### Computed shear modulus, minimum optical phonon frequency and elastic constant C13 for crystals that contain zirconium

I ran MACE-MPA-0 calculations in MACE 0.3.16 for 10 crystals that contain zirconium, and the table below gives the shear modulus, minimum optical phonon frequency and elastic constant C13 that came out of them.

| crystal | structure | shear modulus (GPa) | min. optical phonon at Γ (cm⁻¹) | C13 (GPa) |
|---|---|---|---|---|
| ZrHfTiS6 | P3m1 | 53.28 | 35.5 | 23 |
| ZrHf5N6 | P4/mmm | 127.05 | 60.9 | 164 |
| Zr5Bi3As | P6_3/mcm | 63.41 | 60.9 | 69 |
| BaZrAl2O6 | P4/mmm | 109.64 | −215.3 | 101 |
| MgZrB2O6 | R-3 | 72.45 | 150.6 | 71 |
| Zr2HfCN2 | P3m1 | 162.18 | 106.5 | 164 |
| MgZr2As3Cl | P4/mmm | 34.62 | 17.6 | 14 |
| Zr4Al2CO | P-3m1 | 65.69 | 66.8 | 90 |
| ZrTaN2 | P-6 | 92.01 | 89.5 | 137 |
| Zr3Co3SiGe2 | P-6 | 80.40 | 95.3 | 139 |

The shear modulus and the elastic constant C13 broadly go together here, so that a higher shear modulus usually comes with a higher elastic constant C13. An example that does not follow the pattern is BaZrAl2O6, whose shear modulus of 109.64 GPa exceeds the 80.40 GPa of Zr3Co3SiGe2, while the elastic constant C13 of BaZrAl2O6 (101 GPa) is lower than that of Zr3Co3SiGe2 (139 GPa). Among the crystals that contain nitrogen, of which there are 3, the mean elastic constant C13 comes to 155 GPa. The other crystals have a mean of 72 GPa. The table lists the phonon frequencies, and any that are negative are really imaginary. That is the sign that the structure is not stable in this particular form.